Below are calculated values of maximum shift of a host atom, outward shift of the neighbours and defect formation energy for 11 point defects in crystals that contain nitrogen. The calculations used PBEsol in Quantum ESPRESSO.

| crystal | crystal structure | defect | max. shift of a host atom (Å) | mean outward shift of neighbours (Å) | defect formation energy (eV) |
|---|---|---|---|---|---|
| Si5GeN8 | Pm | Si vacancy (site 3 of 5), cell of 27 atoms | 0.16 | 0.12 | 11.8 |
| Sc3InN4 | I4/mmm | Sc vacancy (site 2 of 2), cell of 31 atoms | 0.13 | 0.12 | 9.5 |
| ZrTiN2 | P-6m2 | Ti vacancy, cell of 35 atoms | 0.12 | 0.12 | 5.1 |
| Y3Sc5N8 | Pmm2 | N vacancy (site 4 of 6), cell of 31 atoms | 0.13 | 0.11 | 3.3 |
| Ti5C2N3 | C2/m | C vacancy, cell of 29 atoms | 0.11 | 0.10 | 0.8 |
| Sc3AlN4 | Pm-3m | Sc vacancy, cell of 31 atoms | 0.12 | 0.09 | 9.6 |
| YScIn2N4 | P4/mmm | Y-on-Sc antisite, cell of 32 atoms | 0.09 | 0.07 | 0.3 |
| InN | rock salt | N vacancy, cell of 31 atoms | 0.02 | 0.02 | 1.7 |
| YSc2N3 | Pmmm | Sc-on-Y antisite, cell of 24 atoms | 0.07 | -0.06 | -0.7 |
| Zr2SN2 | P6_3/mmc | N-on-S antisite, cell of 30 atoms | 0.13 | -0.07 | 3.9 |
| Zr4Ru2N | Fd-3m | Zr vacancy (6-fold site), cell of 27 atoms | 0.15 | -0.15 | 3.1 |

The Si vacancy in Si5GeN8 has the largest maximum shift of a host atom in the table, at 0.16 Å. The N vacancy in InN has the smallest, at 0.02 Å. In this table, the defect formation energy tends to be higher where the maximum shift of a host atom is larger. Compare the Zr vacancy in Zr4Ru2N with the Sc vacancy in Sc3AlN4. The maximum shift of a host atom of the Zr vacancy in Zr4Ru2N is larger, at 0.15 Å versus 0.12 Å. Its defect formation energy, at 3.1 eV versus 9.6 eV, is lower all the same. The 3 crystals that contain indium have a mean maximum shift of a host atom of 0.08 Å. The others have a mean of 0.12 Å. Only neutral defects are considered. Their energies assume exchange of atoms with the pure elements.